# Crystals of the CsCl type, calculated lattice parameter a and maximum zone-centre phonon frequency without LO shift

This entry records lattice parameter a and maximum zone-centre phonon frequency without LO shift for 14 crystals of the CsCl type. None of the values are measured: each comes from a PET-OMat-S calculation in UPET.

| crystal | a (Å) | max. phonon at Γ, no LO shift (cm⁻¹) |
|---|---|---|
| YBi | 3.893 | 91.8 |
| VRu | 3.006 | 95.0 |
| ThSn | 3.879 | 110.5 |
| EuCu | 3.638 | 113.7 |
| ZrPd | 3.350 | 134.1 |
| NiGe | 2.971 | 135.0 |
| TaRu | 3.171 | 140.7 |
| TiPt | 3.176 | 147.3 |
| TiPd | 3.174 | 166.1 |
| ThP | 3.552 | 187.7 |
| FeRh | 3.003 | 191.4 |
| TiNi | 3.004 | 202.7 |
| NiRu | 2.911 | 219.7 |
| NiCu | 2.822 | 264.6 |

Lattice parameter a and maximum zone-centre phonon frequency without LO shift broadly run against each other here: a larger lattice parameter a usually comes with a lower maximum zone-centre phonon frequency without LO shift. ThP goes against this: its lattice parameter a is larger than that of VRu (3.552 Å against 3.006 Å), yet its maximum zone-centre phonon frequency without LO shift is higher (187.7 cm⁻¹ against 95.0 cm⁻¹). For maximum zone-centre phonon frequency without LO shift, the extremes are NiCu at 264.6 cm⁻¹ and YBi at 91.8 cm⁻¹, the former being the highest and the latter the lowest in the set. TiNi 202.7 cm⁻¹, TiPd 166.1 cm⁻¹, TiPt 147.3 cm⁻¹: here one element moves down its group whilst the others stay fixed, and each step brings a fall in maximum zone-centre phonon frequency without LO shift. Lattice parameter a hardly separates VRu from TiNi (3.006 Å and 3.004 Å), whereas maximum zone-centre phonon frequency without LO shift does so clearly (95.0 cm⁻¹ and 202.7 cm⁻¹).